Table of density, mean nearest-neighbour distance and formation energy, crystals that contain selenium

Calculation setup: PET-OMat-S, code UPET. The table gives density, mean nearest-neighbour distance and formation energy for 8 crystals that contain selenium. Note on the mass column: it is determined by the formula and involves no calculation.

| crystal | structure | density (g/cm³) | mean nearest-neighbour distance (Å) | mean atomic mass (u) | formation energy (eV/atom) |
|---|---|---|---|---|---|
| Zn4SeS3 | P3m1 | 4.3 | 2.37 | 54.58 | -0.78 |
| MgHg3Ge2Se8 | C2 | 6.0 | 2.49 | 100.22 | -0.37 |
| Zn4Se3S | P3m1 | 4.8 | 2.44 | 66.31 | -0.73 |
| Hg6TeSeS4 | P3m1 | 7.3 | 2.62 | 128.20 | -0.12 |
| ZnSnSeS | P4/mmm | 5.5 | 2.78 | 73.78 | -0.36 |
| Zn3HgSe4 | P-4m2 | 5.9 | 2.52 | 89.08 | -0.57 |
| AlInTl2Se4 | I-42m | 6.3 | 2.70 | 108.31 | -0.65 |
| Zn3CdSe4 | Cm | 5.2 | 2.51 | 78.05 | -0.67 |

The density of Hg6TeSeS4 is the highest in the set (7.3 g/cm³), and that of Zn4SeS3 is the lowest (4.3 g/cm³). As a rule, density and mean atomic mass go up together here: a higher density mostly comes with a higher mean atomic mass.

The tendency breaks for ZnSnSeS and Zn3CdSe4. Although the density of ZnSnSeS (5.5 g/cm³) is higher than that of Zn3CdSe4 (5.2 g/cm³), the mean atomic mass of ZnSnSeS (73.78 u) is lower than that of Zn3CdSe4 (78.05 u). Why is Zn3CdSe4 less dense than ZnSnSeS with heavier atoms? The volume per atom is 25.1 Å³ for Zn3CdSe4 and 22.2 Å³ for ZnSnSeS, and density is mean atomic mass over that volume. The volume term wins. For the 5 entries that contain zinc, the average density comes to 5.1 g/cm³, and for the remainder to 6.5 g/cm³.